Listed: 8 crystals of four elements, with their density, formation energy and volume per atom from PBE calculations in VASP 6.6.1. The mean atomic mass is not a calculated result. It follows from the formula.

```
crystal      structure  density (g/cm³)  mean atomic mass (u)  formation energy (eV/atom)  volume per atom (Å³)
LiScCu2O4       P4/mmm              4.8                 30.37                     −1.6049                10.532
Sc2ZnN2F2        F-43m              3.9                 31.61                     −1.8455                13.400
LuSc2AlO6       P4/mmm              5.3                 38.79                     −2.5475                12.193
Cd4SiSnO8         P2/m              7.0                 51.74                     −1.4508                12.357
Zr2Ti3W3Si8       Pmm2              7.2                 68.89                     −0.3156                15.810
Ca3Hf3Al2C2      P-4m2              5.9                 73.37                     −0.1533                20.555
HfTaNb2Si4        Pmm2              8.3                 82.20                     −0.3391                16.402
AlGa3Sb3As        Amm2              4.9                 84.54                     −0.1995                28.403
```

The volume per atom tends to be larger where the mean atomic mass is higher. LuSc2AlO6 and Sc2ZnN2F2 go against this. LuSc2AlO6 has the higher mean atomic mass (38.79 u against 31.61 u), yet its volume per atom is smaller: 12.193 Å³ against 13.400 Å³. Mean volume per atom: 11.694 Å³ for the 3 crystals that contain oxygen, 18.914 Å³ for the rest. Of all entries, AlGa3Sb3As has the largest volume per atom and LiScCu2O4 the smallest: 28.403 Å³ and 10.532 Å³. The calculations say nothing about whether every one of these crystals can be made. Some have only been described on paper.